This section reports the change in volume per atom, distance to the site's neighbours and maximum gap near the Fermi level of 13 point defects in crystals that contain silicon. The values were computed at the r2SCAN level using GPAW 26.7.0.

\begin{tabular}{lrrrrr}
\hline
crystal & crystal structure & defect & change in volume (\%) & mean distance to neighbours (Å) & max. gap near the Fermi level (eV) \\
\hline
Al2SiO5 & Pnma & Ge-doped, cell of 32 atoms & 1.415 & 1.7439 & 5.40 \\
Si3GeO8 & Cmmm & Al-doped, cell of 24 atoms & 1.788 & 1.8710 & 4.72 \\
MgSiO3 & R3c & F-doped, cell of 40 atoms & 4.015 & 2.0631 & 3.66 \\
SiC & wurtzite & 25\% N & -1.711 & 1.8962 & 2.36 \\
Si4GeC5 & Imm2 & 25\% B & -6.650 & 1.7358 & 1.32 \\
Ti2Si3C5 & P3m1 & Sc-doped, cell of 30 atoms & 1.364 & 2.1552 & 0.99 \\
Si4Ge & Cm & Al-doped, cell of 30 atoms & 0.866 & 2.4421 & 0.75 \\
SiGe & wurtzite & P-doped, cell of 48 atoms & -0.491 & 2.3545 & 0.53 \\
SiGe2 & Pm & As-doped, cell of 24 atoms & 0.192 & 2.4665 & 0.51 \\
SiGe3O8 & P2/m & 12.5\% Cl & 28.390 & 2.5603 & 0.50 \\
SiGe5 & C2/m & Ga-doped, cell of 24 atoms & 0.173 & 2.4350 & 0.31 \\
Mg2Si & antifluorite & P-doped, cell of 24 atoms & -0.966 & 2.7832 & 0.26 \\
Si7Ge & Pm & 7.14\% P & -0.995 & 2.3640 & 0.23 \\
\hline
\end{tabular}

In general, the maximum gap near the Fermi level falls as the distance to the site's neighbours rises, though not in every case. As-doped SiGe2 and Si7Ge with 7.14% P run against this tendency. As-doped SiGe2 has the larger distance to the site's neighbours (2.4665 Å against 2.3640 Å), yet its maximum gap near the Fermi level is larger (0.51 eV against 0.23 eV). Among the 3 entries that contain carbon, the mean distance to the site's neighbours is 1.9291 Å. Among the other entries, it is 2.3084 Å.